This table collects elastic constant C11, elastic constant C33 and bulk modulus for 13 crystals of space group P3m1, each calculated with LDA in VASP.

```json
[
  {"crystal": "CdHgTeSe", "C11 (GPa)": 70.11, "C33 (GPa)": 84.2, "bulk modulus (GPa)": 50.6},
  {"crystal": "Zn2CdTe3", "C11 (GPa)": 82.92, "C33 (GPa)": 93.9, "bulk modulus (GPa)": 51.5},
  {"crystal": "MgZnSe2", "C11 (GPa)": 88.75, "C33 (GPa)": 104.8, "bulk modulus (GPa)": 59.7},
  {"crystal": "Zn3Te2Se", "C11 (GPa)": 100.71, "C33 (GPa)": 108.2, "bulk modulus (GPa)": 59.1},
  {"crystal": "Zn2CdSe3", "C11 (GPa)": 101.25, "C33 (GPa)": 118.9, "bulk modulus (GPa)": 65.5},
  {"crystal": "AlGa2Sb3", "C11 (GPa)": 104.58, "C33 (GPa)": 110.4, "bulk modulus (GPa)": 56.0},
  {"crystal": "TiAsCl", "C11 (GPa)": 114.42, "C33 (GPa)": 50.0, "bulk modulus (GPa)": 38.4},
  {"crystal": "Zn2CdS3", "C11 (GPa)": 118.48, "C33 (GPa)": 143.2, "bulk modulus (GPa)": 77.8},
  {"crystal": "Al2GaInP4", "C11 (GPa)": 145.86, "C33 (GPa)": 175.1, "bulk modulus (GPa)": 83.8},
  {"crystal": "Al3AsP2", "C11 (GPa)": 153.34, "C33 (GPa)": 163.0, "bulk modulus (GPa)": 84.5},
  {"crystal": "Zn2CdO3", "C11 (GPa)": 182.92, "C33 (GPa)": 249.1, "bulk modulus (GPa)": 140.2},
  {"crystal": "MgZn2O3", "C11 (GPa)": 233.76, "C33 (GPa)": 242.1, "bulk modulus (GPa)": 151.0},
  {"crystal": "Ni2PdPtSi2", "C11 (GPa)": 315.50, "C33 (GPa)": 149.6, "bulk modulus (GPa)": 172.5}
]
```

As a rule, the entries with a higher bulk modulus are also those with a higher elastic constant C11. The trend does not hold for MgZnSe2 and TiAsCl. Although the bulk modulus of MgZnSe2 is higher (59.7 GPa versus 38.4 GPa), its elastic constant C11 is lower (88.75 GPa versus 114.42 GPa). The 3 crystals that contain tellurium have a mean elastic constant C11 of 84.58 GPa, the others one of 155.89 GPa. The highest elastic constant C11 in the table belongs to Ni2PdPtSi2, at 315.50 GPa, and the lowest to CdHgTeSe, at 70.11 GPa.